### Results for crystals of three elements: density of states near the Fermi level and degree of spin polarisation near the Fermi level

We calculated the density of states near the Fermi level and degree of spin polarisation near the Fermi level of 7 crystals of three elements with optB86b-vdW in VASP and give the results in the table. Before these calculations, the structures had been relaxed with PBE. The column for mean atomic mass is taken from the formula alone.

```
crystal	DOS within 0.2 eV of the Fermi level (states/eV per atom)	mean atomic mass (u)	degree of spin polarisation (%)
FeNi2Pt (C2/m)	1.3	92.08	71.8
MnCoNi6 (P4/mmm)	1.2	58.25	64.8
FeNi2Pt (Pmm2)	0.9	92.08	59.2
MnNi2Pt (C2/m)	1.2	91.85	45.8
MnInNi2 (Heusler)	0.7	71.79	33.8
FeNi2Rh (Pmm2)	1.0	69.04	9.7
ZrCoH3 (Cmcm)	0.4	30.64	3.2
```

Sorting by degree of spin polarisation near the Fermi level roughly sorts by density of states near the Fermi level as well, in the same direction. FeNi2Pt (Pmm2) and MnNi2Pt go the other way. Although the degree of spin polarisation near the Fermi level of FeNi2Pt (Pmm2) is higher (59.2 % versus 45.8 %), its density of states near the Fermi level of 0.9 states/eV per atom is lower than the 1.2 states/eV per atom found for MnNi2Pt. Averaged over the 3 crystals that contain platinum, the degree of spin polarisation near the Fermi level is 58.9 %. Over the rest it is 27.9 %. The degree of spin polarisation near the Fermi level is highest for FeNi2Pt (C2/m) (71.8 %) and lowest for ZrCoH3 (3.2 %).